Computed Fermi velocity, mean nearest-neighbour distance and density of crystals that contain tungsten

Listed below are the Fermi velocity, mean nearest-neighbour distance and density of 14 crystals that contain tungsten. The values were calculated with CP2K at the optB88-vdW level. Unlike the other quantities, the mean atomic mass is fixed by the chemical formula and requires no calculation.

```
crystal	structure	mean Fermi velocity (×10⁵ m/s)	mean nearest-neighbour distance (Å)	mean atomic mass (u)	density (g/cm³)
HfWCN	P4/mmm	6.20	2.19	97.1	14.50
RuWC	R3m	3.31	2.13	99.0	13.87
NbW	Cmmm	7.70	2.80	138.4	13.50
WMo2	CdI2 type	7.37	2.75	125.2	12.98
WSi	CsCl type	4.53	2.66	106.0	12.19
HfWC2	P-6m2	6.96	2.15	96.6	12.10
WMoC2	R-3m	5.99	2.18	76.0	12.03
WSi	WC type	4.89	2.53	106.0	11.58
WGe2	I4/mmm	4.51	2.71	109.7	11.50
TiAlRuW	F-43m	3.29	2.69	89.9	9.99
NbWSiC	R3m	3.84	2.28	79.2	9.47
TiAlCuW	F-43m	2.04	2.69	80.6	8.93
WTeSe	P3m1	3.19	2.64	130.1	8.90
WSiC2	R3m	3.36	1.94	59.0	8.32
```

A higher density is generally accompanied by a higher Fermi velocity, although the trend is not strict. One counterexample is found in RuWC, whose density is higher than that of WMoC2 (13.87 g/cm³ against 12.03 g/cm³) while its Fermi velocity is lower (3.31 ×10⁵ m/s against 5.99 ×10⁵ m/s). A close match in density between WSi (CsCl type) (12.19 g/cm³) and HfWC2 (12.10 g/cm³) is not reflected in the Fermi velocity, which amounts to 4.53 ×10⁵ m/s and 6.96 ×10⁵ m/s, respectively. The Fermi velocities range from 2.04 ×10⁵ m/s for TiAlCuW to 7.70 ×10⁵ m/s for NbW.